For 8 crystals of two elements, the density and volume per atom were calculated with r2SCAN using the unnamed code, and the results are collected in the table below. Note on the mean atomic mass: it follows from the composition and is not an output of the calculations.

| crystal | density (g/cm³) | mean atomic mass (u) | volume per atom (Å³) |
|---|---|---|---|
| Ti2O (CdI2 type) | 5.11 | 37.24 | 12.1 |
| TiAl3 (Cu3Au type) | 3.46 | 32.20 | 15.5 |
| HfO2 (Pa-3) | 10.26 | 70.16 | 11.4 |
| TaGe2 (fluorite) | 8.96 | 108.74 | 20.2 |
| Al3Ni (Pnma) | 4.05 | 34.91 | 14.3 |
| WC (P-6m2) | 15.61 | 97.93 | 10.4 |
| BiN3 (Fm-3m) | 9.34 | 62.75 | 11.2 |
| BiF3 (ReO3 type) | 4.76 | 66.49 | 23.2 |

Sorting the table by density shows the volume per atom generally decreasing, with some exceptions. TaGe2 and Al3Ni go against this tendency. TaGe2 has the higher density (8.96 g/cm³ against 4.05 g/cm³), yet its volume per atom is larger (20.2 Å³ against 14.3 Å³). Density is the mean atomic mass divided by the volume per atom, so TaGe2 can be denser than Al3Ni despite its larger volume per atom. Its atoms average 108.74 u, compared with 34.91 u for Al3Ni. In terms of volume per atom, the extremes are BiF3 (23.2 Å³) and WC (10.4 Å³).